# Effective electron mass, band gap and effective hole mass for a set of crystals of space group Cm

We calculated the effective electron mass, band gap and effective hole mass for 7 crystals of space group Cm using PBEsol in VASP, and the results are gathered in the table.

| crystal | electron mass (mₑ) | band gap (eV) | hole mass (mₑ) |
|---|---|---|---|
| Zn3Cd3Te5Se | 0.059 | 0.3 | 0.13 |
| NaGaHg2Se3S | 0.062 | 0.4 | 0.18 |
| Mg2CdHgTe4 | 0.098 | 1.0 | 0.24 |
| ZnGaCuS3 | 0.137 | 0.6 | 0.39 |
| MgCdSeS | 0.153 | 1.5 | 0.43 |
| HfSi2SnO8 | 0.396 | 3.0 | 1.89 |
| Ba3HfAl2O8 | 0.545 | 2.7 | 1.81 |

Crystals with a larger effective hole mass tend to have a larger effective electron mass as well, though the trend has exceptions. HfSi2SnO8 runs against this trend. Its effective hole mass is larger than that of Ba3HfAl2O8 (1.89 mₑ against 1.81 mₑ), yet its effective electron mass is smaller (0.396 mₑ against 0.545 mₑ). If you separate out the 3 crystals that contain selenium, their mean effective electron mass comes to 0.091 mₑ. The remaining crystals have a mean of 0.294 mₑ. Of all entries, Ba3HfAl2O8 has the largest effective electron mass (0.545 mₑ) and Zn3Cd3Te5Se has the smallest effective electron mass (0.059 mₑ).